# Results for crystals of space group P2_1/c: minimum direct gaps

For 14 crystals of space group P2_1/c, minimum direct gaps were calculated with HSE06@PBE in GPAW and are tabulated below. These calculations use structures relaxed with PBE. The mean atomic mass is not a calculated result but follows from the formula.

| crystal | minimum direct gap (eV) | mean atomic mass (u) |
|---|---|---|
| AgP2 | 1.32 | 56.6 |
| ZnP2 | 1.46 | 42.4 |
| BaGa2As2 | 1.78 | 85.3 |
| SnPSe3 | 2.09 | 77.3 |
| Na2ZnSe2 | 2.57 | 53.9 |
| WO3 | 2.79 | 58.0 |
| Sr2Bi2O5 | 3.18 | 74.8 |
| NbNO | 3.20 | 41.0 |
| ZnSiN2 | 4.60 | 30.4 |
| Sr2ZnWO6 | 5.09 | 52.0 |
| K2Li3GaO4 | 5.10 | 23.3 |
| HfB2O5 | 6.60 | 35.0 |
| CaBHO3 | 6.67 | 16.6 |
| Y2Si2O7 | 6.75 | 31.5 |

With 6.75 eV, Y2Si2O7 tops the table in minimum direct gap. At the bottom is AgP2, with 1.32 eV. A larger minimum direct gap mostly goes with a lower mean atomic mass.

Compared with ZnP2, Sr2Bi2O5 has a larger minimum direct gap (3.18 eV, 1.46 eV) and still a higher mean atomic mass (74.8 u, 42.4 u). Likewise, SnPSe3 has a larger minimum direct gap than AgP2 (2.09 eV versus 1.32 eV) but a higher mean atomic mass (77.3 u versus 56.6 u).